The density of states near the Fermi level and maximum atomic spin moment of crystals that contain cobalt from calculation

Each of the 9 crystals that contain cobalt in the table has been treated with PBEsol in FLEUR MaX-R8.1, and the density of states near the Fermi level and maximum atomic spin moment given there are the results of these calculations. Relaxation of the crystal structures had been carried out with PBE before the present calculations.

```
crystal     structure  DOS within 0.2 eV of the Fermi level (states/eV per atom)  max. spin moment of an atom (μB)
MnFeCoPt         P4mm                                                       0.72                               3.4
MnCoNiGe        F-43m                                                       0.94                               3.2
Fe3Co2Pd         Cmmm                                                       1.00                               2.9
Fe3Co2Ni         Cmmm                                                       1.04                               2.8
Fe4Co2NiPt       C2/m                                                       0.89                               2.7
Mn3Co3Sn2        Amm2                                                       1.12                               2.5
FeCoB            Fmmm                                                       0.78                               1.9
Co2NiRu         P-6m2                                                       1.37                               1.5
Co3RuSi4           R3                                                       0.71                               0.1
```

Ordering the crystals by maximum atomic spin moment does not bring any clear order into their values of density of states near the Fermi level. Of the crystals listed, MnFeCoPt has the largest maximum atomic spin moment, at 3.4 μB, and Co3RuSi4 the smallest, at 0.1 μB. The 3 crystals that contain manganese have a mean maximum atomic spin moment of 3.0 μB, compared with 2.0 μB for the rest.